## Table of ionisation energy and electron affinity for films with (100) faces that contain germanium

Here are calculated ionisation energy and electron affinity for 8 films with (100) faces that contain germanium. The calculations were done with r2SCAN in GPAW. The crystal structures were relaxed with PBEsol before these calculations.

| crystal | crystal structure | film | ionisation energy (eV) | electron affinity (eV) |
|---|---|---|---|---|
| TiPtGe2(100) | Pmn2_1 | 3.7 Å | 4.3 | 4.26 |
| SiGe3(100) | P-4m2 | 13.9 Å, H-capped | 4.5 | 3.44 |
| Si3Ge(100) | Pmn2_1 | 11.6 Å, H-capped | 4.7 | 3.54 |
| Si5Ge(100) | I-4m2 | 7.7 Å, H-capped | 4.8 | 3.43 |
| SiGe3Sn2(100) | Imm2 | 4.2 Å, H-capped | 4.9 | 3.57 |
| Si2GeC(100) | Pmn2_1 | 10.1 Å | 5.1 | 4.69 |
| TiGeO4(100) | Cmmm | 9.6 Å | 7.9 | 6.34 |
| GeO2(100) | rutile | 11.1 Å | 8.8 | 6.16 |

On the whole, electron affinity rises with ionisation energy in this table, with some exceptions. One case against the trend: for Si5Ge(100) the ionisation energy is 4.8 eV and the electron affinity is 3.43 eV, for TiPtGe2(100) the ionisation energy is 4.3 eV and the electron affinity is 4.26 eV. The higher ionisation energy here comes with the smaller electron affinity. Mean ionisation energy: 4.8 eV for the 5 crystals that contain silicon, 7.0 eV for all others. The highest ionisation energy in the table belongs to GeO2(100) (8.8 eV), the lowest to TiPtGe2(100) (4.3 eV).